**Volume per atom and Poisson's ratio of crystals of space group I4/m from calculation**

Listed below are 9 crystals of space group I4/m, each with its volume per atom and Poisson's ratio as calculated with PET-OMat-S in UPET.

\begin{tabular}{lrr}
\hline
crystal & volume per atom (Å³) & Poisson's ratio \\
\hline
Ag4TeSe5 & 22.4 & 0.349 \\
Pt4W & 15.5 & 0.336 \\
CrPt4 & 15.0 & 0.330 \\
Fe4Ni & 11.6 & 0.325 \\
AlNi4 & 11.2 & 0.314 \\
CrPd4 & 15.0 & 0.308 \\
Li4MoO4 & 10.6 & 0.302 \\
CrNi4 & 10.8 & 0.284 \\
Hf5CN4 & 11.9 & 0.251 \\
\hline
\end{tabular}

At the top of the range in Poisson's ratio stands Ag4TeSe5 with 0.349, while Hf5CN4, with 0.251, sits at the bottom. As a rule, the Poisson's ratio tends to be higher where the volume per atom is larger.

Against this tendency, CrPd4 has a larger volume per atom than Fe4Ni (15.0 Å³ against 11.6 Å³) but a lower Poisson's ratio (0.308 against 0.325). Down the series CrNi4 0.284, CrPd4 0.308, CrPt4 0.330, the Poisson's ratio rises at each step.